Below are the volume per atom and Debye temperature of 13 crystals of space group Cmmm. All values were calculated at the PET-OMAD-S level with UPET 0.3.1.

```
crystal     volume per atom (Å³)  elastic Debye temperature (K)
W2MoSe9                     31.4                            230
BaNaAl8                     22.1                            352
Bi4TeSeO4                   19.1                            219
Li7Pb2                      18.1                            246
Li7Sn2                      17.2                            341
Li7Ge2                      14.8                            424
CrW2O9                      14.3                            606
ScHfNi4Si4                  13.4                            422
ScWO4                       11.5                            540
Al3Ni5                      11.3                            531
Hf3NbN4                     11.2                            512
HfSi2SnO8                   10.0                            683
WSi3O8                       8.8                            810
```

The Debye temperature and the volume per atom broadly move in opposite directions. Crystals with a higher Debye temperature mostly have a smaller volume per atom. One departure from the trend: CrW2O9 has a higher Debye temperature than Hf3NbN4 (606 K versus 512 K), while its volume per atom is larger (14.3 Å³ versus 11.2 Å³).

A comparison of BaNaAl8 with Li7Pb2 also runs against the trend. With 352 K against 246 K, BaNaAl8 has the higher Debye temperature, but its volume per atom of 22.1 Å³ is larger than that of Li7Pb2, which is 18.1 Å³. Averaged over the 3 crystals that contain silicon, the Debye temperature is 638 K. For the rest of the table the mean is 400 K. For Li7Ge2 424 K, Li7Sn2 341 K, Li7Pb2 246 K, with one element exchanged down the periodic table, the Debye temperature decreases monotonically.